**Density, mean nearest-neighbour distance and density of states near the Fermi level across crystals that contain titanium**

We calculate the density, mean nearest-neighbour distance and density of states near the Fermi level of 10 crystals that contain titanium with rev-vdW-DF2, running VASP 6.6.1, and collect the results in this table. The mean atomic mass does not come from the calculations. It follows directly from the formula.

| crystal | structure | density (g/cm³) | mean nearest-neighbour distance (Å) | mean atomic mass (u) | DOS within 0.2 eV of the Fermi level (states/eV per atom) |
|---|---|---|---|---|---|
| Ti4CN2 | I-4m2 | 5.003 | 2.07 | 33.1 | 0.69 |
| HfTi3Si4 | Pm | 5.868 | 2.51 | 54.3 | 0.30 |
| HfTiSe2S2 | P2/m | 5.693 | 2.51 | 74.7 | 0.15 |
| ZrTiSeS3 | P3m1 | 4.102 | 2.52 | 52.4 | 0.20 |
| Ti2PtTe4Se2 | P3m1 | 7.035 | 2.66 | 106.6 | 0.51 |
| TiCrTe4 | C2/m | 6.501 | 2.72 | 101.7 | 0.41 |
| TiCuAg2 | P3m1 | 8.587 | 2.73 | 81.8 | 0.58 |
| TiMoTe4 | P2/m | 7.097 | 2.75 | 109.0 | 0.76 |
| TiSnTe4 | P2/m | 6.277 | 2.81 | 112.8 | 0.55 |
| TiPbTe3 | R3m | 7.025 | 2.88 | 127.6 | 0.57 |

As a rule, though not without exceptions, the mean atomic mass is higher where the mean nearest-neighbour distance is larger. TiCuAg2 breaks the pattern relative to Ti2PtTe4Se2. Its mean nearest-neighbour distance is larger (2.73 Å against 2.66 Å), while its mean atomic mass is lower (81.8 u against 106.6 u). TiPbTe3 has the largest mean nearest-neighbour distance in the table, at 2.88 Å, and Ti4CN2 has the smallest, at 2.07 Å.